### Computed minimum optical phonon frequencies across crystals of space group R-3

For 8 crystals of space group R-3, we calculated the minimum optical phonon frequencies with SevenNet-0 as implemented in SevenNet. The column for mean atomic mass is derived from the formula, not from the calculations.

\begin{tabular}{lrr}
\hline
crystal & min. optical phonon at Γ (cm⁻¹) & mean atomic mass (u) \\
\hline
LaNbSn2O6 & -59 & 56.5 \\
La2ScAlO6 & 36 & 44.6 \\
SnPbB2O6 & 76 & 44.4 \\
GePbB2O6 & 84 & 39.7 \\
SiPbB2O6 & 85 & 35.3 \\
AlGaO3 & 150 & 28.9 \\
BePdF6 & -150 & 28.7 \\
CuAsC2O6 & -136 & 25.8 \\
\hline
\end{tabular}

For these crystals, knowing the minimum optical phonon frequency says little about the mean atomic mass. Of all crystals listed, AlGaO3 has the highest minimum optical phonon frequency (150 cm⁻¹), while BePdF6 has the lowest minimum optical phonon frequency (-150 cm⁻¹). For the 3 crystals that contain lead, the mean minimum optical phonon frequency is 82 cm⁻¹. The remaining crystals average -32 cm⁻¹. In the table, imaginary phonon frequencies are listed as negative values. Their presence means that the structure is unstable in the given arrangement.